**Density of states near the Fermi level, net spin moment per atom and degree of spin polarisation near the Fermi level of crystals that contain cobalt**

Take 14 crystals that contain cobalt. Their density of states near the Fermi level, net spin moment per atom and degree of spin polarisation near the Fermi level, as listed below, were obtained from LDA calculations in GPAW. The structures were relaxed beforehand. That was done with PBE.

| crystal | structure | DOS within 0.2 eV of the Fermi level (states/eV per atom) | net moment per atom (μB) | degree of spin polarisation (%) |
|---|---|---|---|---|
| CoAuC2 | Amm2 | 1.05 | 0.406 | 68.3 |
| AlCo | Pmm2 | 0.97 | 0.331 | 42.4 |
| Al2CoPt | P4/mmm | 0.49 | 0.151 | 1.4 |
| CoCu | P3m1 | 0.63 | 0.805 | 44.7 |
| CoRePb2O6 | I4/m | 0.49 | 0.255 | 37.9 |
| CoNi3B2 | Fmm2 | 0.76 | 0.105 | 14.1 |
| Co3Au5 | P4mm | 1.04 | 0.644 | 66.3 |
| Co9Cu | Amm2 | 0.82 | 1.404 | 59.4 |
| Co4GeBi | P-6m2 | 1.21 | 0.205 | 21.4 |
| Co5Cu | P-6m2 | 0.85 | 1.279 | 58.4 |
| FeCo7 | Pmm2 | 1.04 | 1.661 | 52.4 |
| Co4N | Pm-3m | 1.42 | 1.216 | 76.8 |
| CoNiSn2 | P4/mmm | 0.76 | 0.085 | 34.2 |
| FeCoB2 | Amm2 | 0.67 | 0.181 | 31.9 |

Put the degree of spin polarisation near the Fermi level next to the net spin moment per atom. Where the degree of spin polarisation near the Fermi level is higher, the net spin moment per atom is mostly larger as well. Not every pair follows this. For CoAuC2, the degree of spin polarisation near the Fermi level is 68.3 %, above the 52.4 % of FeCo7. But the net spin moment per atom of CoAuC2 is 0.406 μB, which is smaller than the 1.661 μB of FeCo7. Now split the table. 3 crystals contain copper. Their mean net spin moment per atom is 1.163 μB. The others average 0.476 μB.